**Table of maximum gap near the Fermi level, maximum atomic spin moment, substitution energy and change in volume per atom: titanium-doped crystals**

Calculated with r2SCAN+rVV10 in the unnamed code: maximum gap near the Fermi level, maximum atomic spin moment, substitution energy and change in volume per atom of 7 titanium-doped crystals.

```json
[
  {"crystal": "MnNiF6", "crystal structure": "R-3", "defect": "Ti-doped, cell of 32 atoms", "max. gap near the Fermi level (eV)": 1.839, "max. spin moment of an atom (μB)": 2.6, "substitution energy (eV)": -4.85, "change in volume (%)": 1.87},
  {"crystal": "InCd2AgS4", "crystal structure": "I-42m", "defect": "Ti-doped, cell of 40 atoms", "max. gap near the Fermi level (eV)": 1.250, "max. spin moment of an atom (μB)": 0.7, "substitution energy (eV)": -1.21, "change in volume (%)": -0.74},
  {"crystal": "CdGeP2", "crystal structure": "I-42d", "defect": "Ti-doped, cell of 32 atoms", "max. gap near the Fermi level (eV)": 0.660, "max. spin moment of an atom (μB)": 1.2, "substitution energy (eV)": -0.31, "change in volume (%)": -0.43},
  {"crystal": "Mg2AlAgTe4", "crystal structure": "I-42m", "defect": "Ti-doped, cell of 40 atoms", "max. gap near the Fermi level (eV)": 0.747, "max. spin moment of an atom (μB)": 1.0, "substitution energy (eV)": 0.27, "change in volume (%)": 0.49},
  {"crystal": "GaP", "crystal structure": "wurtzite", "defect": "Ti-doped, cell of 36 atoms", "max. gap near the Fermi level (eV)": 0.800, "max. spin moment of an atom (μB)": 0.7, "substitution energy (eV)": 0.49, "change in volume (%)": 0.81},
  {"crystal": "LaAlO3", "crystal structure": "R-3c", "defect": "Ti-doped, cell of 40 atoms", "max. gap near the Fermi level (eV)": 3.558, "max. spin moment of an atom (μB)": 0.7, "substitution energy (eV)": 0.97, "change in volume (%)": 1.96},
  {"crystal": "CaAl2O4", "crystal structure": "P2_1/m", "defect": "Ti-doped, cell of 56 atoms", "max. gap near the Fermi level (eV)": 3.642, "max. spin moment of an atom (μB)": 0.7, "substitution energy (eV)": 1.39, "change in volume (%)": 1.26}
]
```

Sorting by change in volume per atom brings out a trend. A larger change in volume per atom generally means a larger maximum gap near the Fermi level. Against the trend, Ti-doped Mg2AlAgTe4 has a larger change in volume per atom than Ti-doped InCd2AgS4, 0.49 % against -0.74 %, and a maximum gap near the Fermi level that is smaller, 0.747 eV against 1.250 eV. The maximum gap near the Fermi level ranges from 0.660 eV for Ti-doped CdGeP2 to 3.642 eV for Ti-doped CaAl2O4. Mean maximum gap near the Fermi level: 2.649 eV for the 3 crystals that contain aluminium, 1.137 eV for the others.

The defects are neutral. Their energies refer to atoms exchanged with the pure elements.